## Computed formation energy and volume per atom of crystals of space group C2 that contain nitrogen

Here 12 crystals of space group C2 that contain nitrogen are listed with formation energy and volume per atom. These values were calculated in UPET 0.3.1 with PET-OMAD-S.

```json
[
  {"crystal": "Cu2IN", "formation energy (eV/atom)": 0.300, "volume per atom (Å³)": 19.30},
  {"crystal": "AlIn3As2N2", "formation energy (eV/atom)": -0.207, "volume per atom (Å³)": 19.35},
  {"crystal": "Si2GeSn3N8", "formation energy (eV/atom)": -0.289, "volume per atom (Å³)": 12.43},
  {"crystal": "Al2Ga4As3P2N", "formation energy (eV/atom)": -0.393, "volume per atom (Å³)": 19.39},
  {"crystal": "Al2Ga4AsP2N3", "formation energy (eV/atom)": -0.482, "volume per atom (Å³)": 15.26},
  {"crystal": "Ta2Nb2AsN3", "formation energy (eV/atom)": -0.776, "volume per atom (Å³)": 12.51},
  {"crystal": "Sc2GaInN4", "formation energy (eV/atom)": -0.987, "volume per atom (Å³)": 11.13},
  {"crystal": "TaNb3N4", "formation energy (eV/atom)": -1.294, "volume per atom (Å³)": 10.67},
  {"crystal": "Ta3NbN4", "formation energy (eV/atom)": -1.294, "volume per atom (Å³)": 10.66},
  {"crystal": "Ti2TaNbV2N6", "formation energy (eV/atom)": -1.437, "volume per atom (Å³)": 9.46},
  {"crystal": "ZrHf2TiNb2N6", "formation energy (eV/atom)": -1.702, "volume per atom (Å³)": 10.84},
  {"crystal": "YSc6GaN8", "formation energy (eV/atom)": -1.775, "volume per atom (Å³)": 11.37}
]
```

At 19.39 Å³, Al2Ga4As3P2N has the largest volume per atom in the table. At the other end stands Ti2TaNbV2N6, with 9.46 Å³. The table shows a tendency. As the formation energy grows, the volume per atom mostly grows as well.

One exception is Ta3NbN4. Its formation energy of -1.294 eV/atom exceeds the -1.775 eV/atom of YSc6GaN8. Its volume per atom, 10.66 Å³, is nevertheless smaller than the 11.37 Å³ of YSc6GaN8. Crystals that contain aluminium number 3. Their volume per atom averages 18.00 Å³. The rest average 12.04 Å³.